### Single layers compared by ionisation energy and minimum direct gap

For 13 single layers, the table gives the ionisation energy and minimum direct gap that PBE calculations in GPAW yield.

| crystal | ionisation energy (eV) | minimum direct gap (eV) |
|---|---|---|
| GaSbTe3 | 4.813 | 0.53 |
| InCuTe2 | 4.692 | 0.66 |
| GaAuBr4 | 5.490 | 0.72 |
| BiPTe2Se | 5.052 | 0.78 |
| Sc4Se3O3 | 5.487 | 0.90 |
| Zr3SeS5 | 6.185 | 1.10 |
| PbBi2Te4 | 5.443 | 1.25 |
| CuAgI2 | 5.113 | 1.71 |
| ScBiS3 | 6.536 | 2.13 |
| ZnSn2O3 | 4.927 | 2.15 |
| V2Sn3O8 | 5.648 | 2.15 |
| PbCl2 | 7.336 | 3.64 |
| GeF4 | 10.644 | 4.44 |

The minimum direct gap ranges from 0.53 eV for GaSbTe3 to 4.44 eV for GeF4. As a rule, the minimum direct gap is larger where the ionisation energy is higher. GaAuBr4 runs against this tendency: its ionisation energy is higher than that of ZnSn2O3 (5.490 eV against 4.927 eV), yet its minimum direct gap is smaller (0.72 eV against 2.15 eV).